Here we collect 10 sulfur vacancies. For each one the table gives the outward shift of the neighbours and gap between filled and empty levels, calculated with rev-vdW-DF2 using CP2K.

```
crystal    crystal structure                                                                                         defect  mean outward shift of neighbours (Å)  gap between filled and empty levels (eV)
Hf5SeS9                 P3m1                                                      S vacancy (site 8 of 9), cell of 44 atoms                                 0.290                                      0.00
WMo3Se5S3               P3m1                                                      S vacancy (site 3 of 3), cell of 35 atoms                                 0.017                                      0.08
Ge2TeS                   R3m                                                                    S vacancy, cell of 27 atoms                                -0.023                                      0.11
PtSnS4                  P2/m  S vacancy (next to 2 Pt and 1 Sn), −2.25% biaxial strain in the (001) plane, cell of 23 atoms                                 0.052                                      0.32
W3Se2S4                 P3m1                                                      S vacancy (site 1 of 4), cell of 35 atoms                                -0.062                                      0.37
WS2                 P6_3/mmc                                                                    S vacancy, cell of 23 atoms                                -0.043                                      0.44
W3MoS8                  Pmm2                                                      S vacancy (site 1 of 4), cell of 23 atoms                                -0.043                                      0.45
WMoS4                  P-6m2                                                      S vacancy (next to 3 W), cell of 23 atoms                                -0.044                                      0.48
HfSnS4                  P3m1                                                      S vacancy (site 1 of 4), cell of 23 atoms                                -0.008                                      0.72
K2Sb4S7                 C2/c                                                      S vacancy (site 1 of 4), cell of 25 atoms                                -0.305                                      0.83
```

Crystals with a larger outward shift of the neighbours tend to have a smaller gap between filled and empty levels, though not in every case. The tendency does not hold for the S vacancy in HfSnS4 and the S vacancy in W3Se2S4. The outward shift of the neighbours of the S vacancy in HfSnS4 is -0.008 Å and that of the S vacancy in W3Se2S4 is -0.062 Å, but the gap between filled and empty levels of the S vacancy in HfSnS4 (0.72 eV) is larger than that of the S vacancy in W3Se2S4 (0.37 eV). Taking only the 3 crystals that contain selenium, the mean outward shift of the neighbours comes to 0.082 Å. The rest of the table gives -0.059 Å. The outward shift of the neighbours ranges from -0.305 Å for the S vacancy in K2Sb4S7 up to 0.290 Å for the S vacancy in Hf5SeS9.